Calculated surface energy and work function of films with (010) faces that contain silicon

Below are 10 films with (010) faces that contain silicon with their surface energy and work function. All values were calculated with LDA in CP2K.

| crystal | crystal structure | film | surface energy (J/m²) | work function (eV) |
|---|---|---|---|---|
| TiCoNi2Si2(010) | Pmc2_1 | 6.8 Å | 2.7 | 4.2 |
| ZrTiSi2(010) | P2_1/m | 5.6 Å | 2.2 | 4.2 |
| TiSi2(010) | Fddd | 10.3 Å | 2.3 | 4.8 |
| MnCoSi(010) | Pnma | 5.3 Å | 2.9 | 4.7 |
| CoNi3Si2(010) | P2_1/m | 5.5 Å | 2.7 | 5.1 |
| TiSi(010) | Cmmm | 10.3 Å | 1.5 | 3.9 |
| Si2Ge2SnC(010) | Imm2 | 3.8 Å | 0.9 | 4.6 |
| TiMoSi2(010) | P2_1/m | 5.9 Å | 2.3 | 4.7 |
| ZrNiSi2(010) | Pmn2_1 | 11.3 Å | 2.4 | 3.7 |
| Ni2SiGe(010) | P2_1/m | 10.1 Å | 2.1 | 4.8 |

As far as this table goes, knowing the work function of a crystal tells you little about its surface energy.